## A comparison of minimum direct gaps among crystals of space group P6_3/mmc

For 11 crystals of space group P6_3/mmc, the minimum direct gaps were calculated with HSE06@PBE using GPAW 26.7.0, and the results are collected in the following table. Before these calculations, the structures were relaxed with a different method, PBEsol. The column for the mean atomic mass requires no calculation, as its values are determined by the chemical formula alone.

| crystal | mean atomic mass (u) | minimum direct gap (eV) |
|---|---|---|
| CsBr | 106.41 | 5.2 |
| GeO2 | 34.88 | 4.8 |
| LiH | 3.97 | 4.1 |
| LiAgF2 | 38.20 | 3.9 |
| Cs3AuTe | 144.66 | 2.7 |
| NaNbO2 | 36.97 | 2.5 |
| Ca3ReH7 | 28.50 | 2.4 |
| RbLiSe2 | 62.59 | 2.0 |
| NaNbS2 | 45.00 | 1.9 |
| Si | 28.09 | 1.7 |
| NaNbSe2 | 68.46 | 1.7 |

No clear relation between the minimum direct gap and the mean atomic mass is apparent in this table.